## Oxygen interstitials in crystals that contain nitrogen: defect formation energy and maximum shift of a host atom

The table below gives the defect formation energy and maximum shift of a host atom of 12 oxygen interstitials in crystals that contain nitrogen, which I calculated with PBEsol in Quantum ESPRESSO 7.5.

```
crystal    crystal structure                                                                      defect  defect formation energy (eV)  max. shift of a host atom (Å)
Ti5C2N3                 R-3m                                            O interstitial, cell of 41 atoms                           2.2                            0.2
Sc5AlInN7                 Cm                                            O interstitial, cell of 29 atoms                           0.0                            0.5
W3Mo2N5                P-6m2                                            O interstitial, cell of 41 atoms                           0.7                            0.3
TiN                rock salt                                            O interstitial, cell of 33 atoms                           2.4                            0.3
Sc3AlN4                Pm-3m                                            O interstitial, cell of 33 atoms                           1.1                            0.5
Ge3N4                   P31c                                            O interstitial, cell of 29 atoms                           1.1                            0.2
Si3N4                  I-43d                                            O interstitial, cell of 29 atoms                           1.9                            0.5
Zr4Ru2N                Fd-3m                                            O interstitial, cell of 29 atoms                          -4.7                            0.0
ZrTiN2                  R-3m                                            O interstitial, cell of 29 atoms                           0.6                            0.3
Hf3N4                  I-43d                                            O interstitial, cell of 29 atoms                           1.2                            0.5
Hf8N5                  P-4m2                                            O interstitial, cell of 27 atoms                          -4.8                            0.0
Al2PN                    R3m  O interstitial, −1.5% biaxial strain in the (0001) plane, cell of 29 atoms                          -2.2                            0.7
```

There is no evident tendency linking maximum shift of a host atom and defect formation energy among these entries. Taking only the 3 crystals that contain titanium, the mean defect formation energy is 1.7 eV, compared with -0.6 eV for all other entries. Of all entries, the O interstitial in TiN shows the highest defect formation energy (2.4 eV) and the O interstitial in Hf8N5 the lowest (-4.8 eV).

All defects here are neutral. Their energies refer to atoms exchanged with the pure elements.